### Density of states near the Fermi level, mean nearest-neighbour distance and density of crystals of space group C2/m, computed values

For 9 crystals of space group C2/m, the density of states near the Fermi level, mean nearest-neighbour distance and density given here were obtained from PBE calculations carried out with VASP.

| crystal | DOS within 0.2 eV of the Fermi level (states/eV per atom) | mean nearest-neighbour distance (Å) | density (g/cm³) |
|---|---|---|---|
| MnO | 0.6 | 1.987 | 5.6 |
| FeGe | 0.6 | 2.426 | 7.7 |
| Ni5Ag2 | 1.4 | 2.494 | 9.4 |
| CoNi2Pd | 1.3 | 2.514 | 9.7 |
| Cr3Se4 | 0.3 | 2.548 | 5.6 |
| Ni3Sn4 | 0.4 | 2.612 | 8.4 |
| Al5Ni | 0.4 | 2.665 | 3.6 |
| Pd3Pt2 | 2.0 | 2.779 | 15.3 |
| Ga2InAg | 0.3 | 2.962 | 7.3 |

In general, a higher density of states near the Fermi level goes along with a higher density in this set. This is not without exceptions. MnO, whose density of states near the Fermi level of 0.6 states/eV per atom is higher than that of Ni3Sn4 (0.4 states/eV per atom), has a density of 5.6 g/cm³, which is lower than the 8.4 g/cm³ of Ni3Sn4. PBE usually gives volumes slightly larger than measured, and so densities slightly too low.